Calculated mean nearest-neighbour distance, minimum direct gap and phonon-limited hole mobility at 300 K for a set of crystals that contain beryllium

The table below lists the mean nearest-neighbour distance, minimum direct gap and phonon-limited hole mobility at 300 K of 7 crystals that contain beryllium, calculated with r2SCAN+D3(BJ) in VASP. Mobilities combine HSE06 bands (VASP) with GGA electron–phonon couplings (Quantum ESPRESSO).

```
crystal             mean nearest-neighbour distance (Å)  minimum direct gap (eV)  hole mobility at 300 K (cm²/(V s))
BeSe (wurtzite)                                    2.22                      4.7                               361.2
BeTe (R-3m)                                        2.45                      3.1                               527.6
BeSe (P-3m1)                                       2.22                      4.8                               195.3
BeSe (zinc blende)                                 2.22                      5.2                               267.2
BeS (P-3m1)                                        2.08                      5.2                                43.3
BeS (wurtzite)                                     2.10                      5.7                               167.7
BeS (zinc blende)                                  2.10                      6.2                               154.0
```

The phonon-limited hole mobility at 300 K ranges from 43.3 cm²/(V s) for BeS (P-3m1) to 527.6 cm²/(V s) for BeTe. Sorting the table by mean nearest-neighbour distance shows the phonon-limited hole mobility at 300 K mostly increasing along with it. Among the crystals that contain sulfur, 3 in number, the mean phonon-limited hole mobility at 300 K is 121.7 cm²/(V s), against 337.8 cm²/(V s) among the others.